Table of density, volume per atom and band gap for crystals of space group Pm that contain oxygen

Listed are 8 crystals of space group Pm that contain oxygen with their density, volume per atom and band gap, all calculated with PBEsol as implemented in VASP.

```
crystal,density (g/cm³),volume per atom (Å³),band gap (eV)
HgSiH2O4,7.122,8.6,0.85
In3Cu5O4,6.596,15.2,0.00
Ti2TaNbO8,6.227,11.1,0.00
NbVRu2O8,6.210,10.6,0.00
La3YSc4O12,5.661,12.9,4.03
HfGe3O8,5.278,13.7,3.00
HfTiVWO8,4.561,17.9,0.00
Li5In3O4,4.282,14.3,0.18
```

The table gives no sign of a systematic relation between volume per atom and band gap.